## Crystals of space group P4/mmm: c-axis phonon-limited resistivity at 300 K, formation energy and mean nearest-neighbour distance

The c-axis phonon-limited resistivity at 300 K, formation energy and mean nearest-neighbour distance of 7 crystals of space group P4/mmm were calculated with the unnamed code at the PBEsol level and are collected in the table. The mean atomic mass is not a calculated result but follows from the formula.

| crystal | c-axis phonon-limited resistivity at 300 K (μΩ cm) | mean atomic mass (u) | formation energy (eV/atom) | mean nearest-neighbour distance (Å) |
|---|---|---|---|---|
| HfNbC2 | 15 | 73.85 | -0.8222 | 2.2578 |
| HfVB2 | 9 | 62.76 | -0.3094 | 2.2580 |
| AlGaCo2 | 7 | 53.64 | -0.4797 | 2.4505 |
| HfNbSi2 | 47 | 81.89 | -0.4114 | 2.5952 |
| HfNbGe2 | 48 | 104.16 | -0.3852 | 2.6391 |
| NbAlMo2 | 30 | 77.95 | -0.0518 | 2.7031 |
| Nb3In | 36 | 98.38 | -0.0487 | 2.8478 |

In most cases a crystal with a higher mean atomic mass also has a higher c-axis phonon-limited resistivity at 300 K. Not every pair fits. Nb3In has a mean atomic mass of 98.38 u and HfNbSi2 one of 81.89 u, yet the c-axis phonon-limited resistivity at 300 K of Nb3In (36 μΩ cm) is lower than that of HfNbSi2 (47 μΩ cm). HfNbGe2 has the highest c-axis phonon-limited resistivity at 300 K in the table (48 μΩ cm), and AlGaCo2 the lowest c-axis phonon-limited resistivity at 300 K (7 μΩ cm).